**Films that contain vanadium: electron affinity, maximum atomic spin moment, ionisation energy and surface energy**

The electron affinity, maximum atomic spin moment, ionisation energy and surface energy of 8 films that contain vanadium are given in the table below. None of these values is measured: each was calculated with PBE in GPAW.

| crystal | crystal structure | film | electron affinity (eV) | max. spin moment of an atom (μB) | ionisation energy (eV) | surface energy (J/m²) |
|---|---|---|---|---|---|---|
| VPO4(100) | I-4 | 10.5 Å | 6.111 | 1.8 | 6.65 | 0.6 |
| VCrO4(110) | I4_1md | 6.8 Å | 5.917 | 2.5 | 6.17 | 0.6 |
| VGeO4(010) | Cmmm | 6.4 Å | 5.231 | 1.0 | 5.35 | 0.3 |
| TiVO4(010) | Cmmm | 6.6 Å | 5.222 | 1.0 | 5.31 | 0.2 |
| V4GaS8(001) | F-43m | 4.9 Å | 5.102 | 0.7 | 5.25 | 0.3 |
| HfVO4(010) | Pc | 4.9 Å | 4.973 | 0.9 | 5.25 | 0.6 |
| VNiSi(110) | half-Heusler | 7.8 Å | 4.756 | 0.0 | 4.78 | 1.9 |
| NbVO4(100) | Imm2 | 4.0 Å | 3.936 | 1.6 | 4.26 | 0.4 |

Of the crystals in the table, VPO4(100) has the highest ionisation energy (6.65 eV) and NbVO4(100) has the lowest ionisation energy (4.26 eV). There is a general tendency for the ionisation energy to be higher where the electron affinity is larger.